Using PET-MAD-S 1.6+D3(BJ) in UPET, I worked out the maximum shift of a host atom and defect formation energy for 8 point defects in crystals that contain zinc, and these calculated values make up the table below.

| crystal | crystal structure | defect | max. shift of a host atom (Å) | defect formation energy (eV) |
|---|---|---|---|---|
| NaScZn4As4 | P2/m | Zn vacancy (7-fold site), cell of 29 atoms | 0.20 | 1.79 |
| ZnHgSeS | P3m1 | S-on-Se antisite (next to 4 Zn), cell of 32 atoms | 0.08 | -0.28 |
| ZnCdTe2 | Cm | Cu interstitial, cell of 33 atoms | 0.13 | 1.40 |
| TiZn | CsCl type | Ti vacancy, cell of 31 atoms | 0.21 | 1.35 |
| Cu2ZnSnS4 | I-4 | Sn interstitial, cell of 33 atoms | 1.91 | 2.71 |
| MgZn6Te7 | R3m | Zn vacancy (site 6 of 6), cell of 41 atoms | 0.20 | 2.54 |
| ZnCdSeS | P3m1 | S vacancy, cell of 35 atoms | 0.93 | 3.59 |
| ZnS | R3m | S interstitial, cell of 31 atoms | 1.28 | 4.41 |

- The defect formation energy ranges from -0.28 eV for the S-on-Se antisite in ZnHgSeS up to 4.41 eV for the S interstitial in ZnS.
- On the whole, crystals with a larger maximum shift of a host atom also have a higher defect formation energy, although the pattern is not perfect.
- One exception concerns the Ti vacancy in TiZn and the Zn vacancy in NaScZn4As4. The maximum shift of a host atom is larger for the Ti vacancy in TiZn (0.21 Å) than for the Zn vacancy in NaScZn4As4 (0.20 Å), while the defect formation energy of the Ti vacancy in TiZn, at 1.35 eV, is lower than that of the Zn vacancy in NaScZn4As4, at 1.79 eV.

The defect energies are for neutral defects, with atoms exchanged with the pure elements.